For 12 films with (010) faces we now have band gap and ionisation energy, calculated at the HSE06@PBE level in GPAW 26.7.0. They are all in the table. Before these calculations, all structures had been relaxed with r2SCAN.

```
crystal             crystal structure    film  band gap (eV)  ionisation energy (eV)
CaCl2(010)                       Pnnm   9.7 Å           6.75                     8.8
GeSnO4(010)                      Cmmm  13.3 Å           2.67                     8.8
PbCl2(010)                       Pnma   6.7 Å           3.73                     8.0
KCSN(010)                        Pbcm  16.4 Å           5.34                     6.6
MgSiN2(010)                    Pna2_1   9.7 Å           4.25                     6.4
Cd3SeS2(010)                     Imm2   6.3 Å           2.35                     6.3
Al4AsP3(010)                       Cm   9.8 Å           1.69                     6.0
Li3AlGa2Se3S3(010)                 Cm  16.5 Å           2.00                     6.0
Al2GaAs2P(010)                   Imm2  17.8 Å           1.68                     5.7
MgCdHgTe3(010)                   Imm2   6.9 Å           2.03                     5.7
CdP2(010)                      Pna2_1  11.0 Å           1.51                     5.2
BaSnS2(010)                    P2_1/c  18.1 Å           2.51                     4.3
```

There is a general tendency for a larger band gap to come with a higher ionisation energy. BaSnS2(010) and Al4AsP3(010) don't fit this. The band gap of BaSnS2(010) is larger (2.51 eV vs. 1.69 eV), but its ionisation energy of 4.3 eV is lower than the 6.0 eV of Al4AsP3(010).